For 6 sheets that contain tin, we calculated the electron affinity and band gap with LDA in GPAW, and the results are collected below.

| crystal | form | electron affinity (eV) | band gap (eV) |
|---|---|---|---|
| SnSe | single layer | 3.7 | 0.5 |
| Sn4TeSe2S | single layer | 3.8 | 0.4 |
| Pt2SnTe4S2 | single layer | 4.4 | 1.1 |
| SnS2 | parallel, S over S | 5.5 | 1.4 |
| GeSnSe2S2 | single layer | 5.7 | 0.3 |
| ZrSn2S6 | single layer | 5.9 | 0.8 |

Set against each other, the band gap and the electron affinity of these crystals show no clear connection.